Using the unnamed code at the r2SCAN level, we have calculated the distance to the site's neighbours, change in volume per atom and gap between filled and empty levels of 8 platinum-doped crystals, and the table below sets them side by side.

```json
[
  {"crystal": "Nb2O5", "crystal structure": "C2/c", "defect": "Pt-doped, cell of 28 atoms", "mean distance to neighbours (Å)": 1.983, "change in volume (%)": -0.9, "gap between filled and empty levels (eV)": 0.66},
  {"crystal": "Si3N4", "crystal structure": "P6_3/m", "defect": "Pt-doped, cell of 42 atoms", "mean distance to neighbours (Å)": 2.001, "change in volume (%)": 1.4, "gap between filled and empty levels (eV)": 0.61},
  {"crystal": "GaN", "crystal structure": "wurtzite", "defect": "Pt-doped, cell of 36 atoms", "mean distance to neighbours (Å)": 2.110, "change in volume (%)": 1.5, "gap between filled and empty levels (eV)": 0.84},
  {"crystal": "Hf3N4", "crystal structure": "I-43d", "defect": "Pt-doped, cell of 28 atoms", "mean distance to neighbours (Å)": 2.349, "change in volume (%)": 3.7, "gap between filled and empty levels (eV)": 0.85},
  {"crystal": "Cu2ZnSnSe4", "crystal structure": "I-42m", "defect": "Pt-doped, cell of 32 atoms", "mean distance to neighbours (Å)": 2.443, "change in volume (%)": -1.9, "gap between filled and empty levels (eV)": 0.00},
  {"crystal": "InCuSe2", "crystal structure": "I-42d", "defect": "Pt-doped, cell of 32 atoms", "mean distance to neighbours (Å)": 2.468, "change in volume (%)": -1.8, "gap between filled and empty levels (eV)": 0.00},
  {"crystal": "VAg3Te4", "crystal structure": "P-43m", "defect": "Pt-doped, cell of 32 atoms", "mean distance to neighbours (Å)": 2.599, "change in volume (%)": -1.6, "gap between filled and empty levels (eV)": 0.00},
  {"crystal": "ZnTe", "crystal structure": "zinc blende", "defect": "Pt-doped, cell of 32 atoms", "mean distance to neighbours (Å)": 2.620, "change in volume (%)": -0.4, "gap between filled and empty levels (eV)": 0.00}
]
```

The table suggests that the change in volume per atom generally follows the gap between filled and empty levels: crystals whose gap between filled and empty levels is larger mostly have a change in volume per atom that is larger too. The tendency does not hold for Pt-doped Nb2O5 and Pt-doped Si3N4. With a larger gap between filled and empty levels (0.66 eV against 0.61 eV), Pt-doped Nb2O5 still has a smaller change in volume per atom (−0.9 % against 1.4 %). Splitting the table into the 3 crystals that contain nitrogen and those that do not, we find mean values of the gap between filled and empty levels of 0.77 eV and 0.13 eV respectively.